The table below collects the band gap and minimum optical phonon frequency of 9 crystals of space group Amm2, all of which were calculated with PBE in VASP 6.6.1.

| crystal | band gap (eV) | min. optical phonon at Γ (cm⁻¹) |
|---|---|---|
| PbZrO3 | 2.69 | -64.8 |
| KLiAu2S2 | 1.88 | -183.0 |
| Al4SbAs3 | 0.71 | 56.4 |
| GePN3 | 0.70 | -37.8 |
| Ca2ZnPt | 0.00 | 84.3 |
| Ta2WCN2 | 0.00 | 146.4 |
| Ga3InSb2As2 | 0.00 | 35.4 |
| ZrTiGe2 | 0.00 | 50.6 |
| Zr3Ru2WSi3 | 0.00 | 121.3 |

The highest minimum optical phonon frequency in the table is found for Ta2WCN2, namely 146.4 cm⁻¹, and the lowest for KLiAu2S2, namely -183.0 cm⁻¹. Broadly speaking, the band gap falls as the minimum optical phonon frequency rises in this set, so that crystals with a higher minimum optical phonon frequency mostly show a smaller band gap. Al4SbAs3 runs against this tendency: its minimum optical phonon frequency of 56.4 cm⁻¹ is higher than that of Ga3InSb2As2 (35.4 cm⁻¹), yet its band gap, 0.71 eV, is larger than the 0.00 eV found for Ga3InSb2As2. In the table of phonon frequencies, a negative entry denotes an imaginary frequency, which shows that the structure is not stable in the form considered here.